The maximum atomic spin moment and maximum gap near the Fermi level of 11 point defects in crystals that contain barium follow. They were calculated with VASP 6.6.1, using PBE.

| crystal | crystal structure | defect | max. spin moment of an atom (μB) | max. gap near the Fermi level (eV) |
|---|---|---|---|---|
| BaCuB2O5 | C2 | O interstitial, cell of 28 atoms | 0.469 | 2.999 |
| BaGeF6 | R-3m | Al-doped, +1.6% biaxial strain in the (0001) plane, cell of 32 atoms | 0.133 | 5.550 |
| BaSrF4 | Pmn2_1 | F vacancy (next to 3 Ba and 1 Sr), cell of 23 atoms | 0.067 | 5.102 |
| BaZrO3 | cubic perovskite | 8.33% As | 0.321 | 2.104 |
| BaSr2Ti3O9 | P-3m1 | V-doped, cell of 45 atoms | 0.670 | 1.424 |
| BaTiO3 | Amm2 | N-doped, cell of 30 atoms | 0.489 | 0.919 |
| Ba2TiPbO6 | P4mm | Ti vacancy, cell of 39 atoms | 0.763 | 1.405 |
| BaI2 | Pnma | 12.5% Se | 0.426 | 2.175 |
| BaCoF4 | Cmc2_1 | Cu interstitial, cell of 25 atoms | 2.615 | 0.410 |
| Ba2BiSbCl2O4 | Amm2 | Cl vacancy (21-fold site), cell of 29 atoms | 0.030 | 2.321 |
| BaBe3O4 | P-62c | Be vacancy (3-fold site), cell of 63 atoms | 0.411 | 3.975 |

Of all entries, the Cu interstitial in BaCoF4 has the largest maximum atomic spin moment: 2.615 μB. At the other end is the Cl vacancy in Ba2BiSbCl2O4, with 0.030 μB. In most cases a larger maximum gap near the Fermi level goes with a smaller maximum atomic spin moment. This is a tendency, not a law. Compare the O interstitial in BaCuB2O5 and BaZrO3 with 8.33% As. The maximum gap near the Fermi level of the O interstitial in BaCuB2O5 is larger: 2.999 eV against 2.104 eV. But its maximum atomic spin moment is larger: 0.469 μB against 0.321 μB.